## Films with (100) faces and their surface energy, mean nearest-neighbour distance and work function

Below are 8 films with (100) faces. We calculated their surface energy, mean nearest-neighbour distance and work function with PBE, using VASP 6.6.1.

```
crystal        crystal structure    film  surface energy (J/m²)  mean nearest-neighbour distance (Å)  work function (eV)
InBi(100)                 P4/nmm   7.5 Å                    0.4                                 3.25                 4.0
ZrInCuBi(100)             P4/nmm   8.4 Å                    0.4                                 2.79                 3.9
TiVO4(100)               P-42_1m   6.9 Å                    0.6                                 1.84                 5.5
Al5Ag(100)                  C2/m  14.1 Å                    0.8                                 2.84                 4.0
Ni3Sn(100)                  Pmmn   8.6 Å                    1.4                                 2.56                 4.7
Co2SiGe(100)                P2_1  13.6 Å                    1.4                                 2.34                 4.5
NiSi(100)                   Pnma   7.8 Å                    2.1                                 2.28                 4.8
Nb2Mo3(100)                 C2/m   6.5 Å                    3.0                                 2.63                 4.0
```

Compare the work function and mean nearest-neighbour distance columns. Mostly, where the work function is larger, the mean nearest-neighbour distance is smaller. Take InBi(100) and ZrInCuBi(100). The work function of InBi(100) is larger (4.0 eV vs. 3.9 eV), but its mean nearest-neighbour distance is larger (3.25 Å vs. 2.79 Å). This goes against the trend.